A table of Drude plasma energy, phonon-limited resistivity at 300 K and c-axis product of resistivity and mean free path for crystals that contain carbon

Below are the Drude plasma energy, phonon-limited resistivity at 300 K and c-axis product of resistivity and mean free path of 8 crystals that contain carbon. They come from PBEsol calculations in the unnamed plane-wave code. Mean atomic masses are taken from the formula alone.

| crystal | Drude plasma energy (eV) | mean atomic mass (u) | resistivity from phonons at 300 K (μΩ cm) | c-axis product of resistivity and mean free path (×10⁻¹⁶ Ω m²) |
|---|---|---|---|---|
| TaVC2 (R-3m) | 5.4 | 63.98 | 31.13 | 11.192 |
| TaNb2WC2 (P3m1) | 4.3 | 95.77 | 19.94 | 13.388 |
| VMoC2 (P-3m1) | 5.0 | 42.73 | 34.05 | 7.254 |
| Ti2AlC (R-3m) | 3.6 | 33.68 | 15.54 | 58.751 |
| Nb2AlC (R-3m) | 4.5 | 56.20 | 28.61 | 13.211 |
| TiWC2 (P-6m2) | 4.0 | 63.93 | 66.17 | 11.871 |
| Hf2C (CdI2 type) | 3.8 | 123.00 | 22.45 | 25.544 |
| ZrHfCN (R3m) | 6.6 | 73.93 | 10.97 | 10.525 |

For c-axis product of resistivity and mean free path, Ti2AlC stands at the top with 58.751 ×10⁻¹⁶ Ω m². VMoC2 stands at the bottom with 7.254 ×10⁻¹⁶ Ω m². Crystals with a higher Drude plasma energy tend to have a smaller c-axis product of resistivity and mean free path. An exception is TaVC2. Its Drude plasma energy of 5.4 eV is higher than the 5.0 eV of VMoC2. Its c-axis product of resistivity and mean free path of 11.192 ×10⁻¹⁶ Ω m² is larger than the 7.254 ×10⁻¹⁶ Ω m² of VMoC2.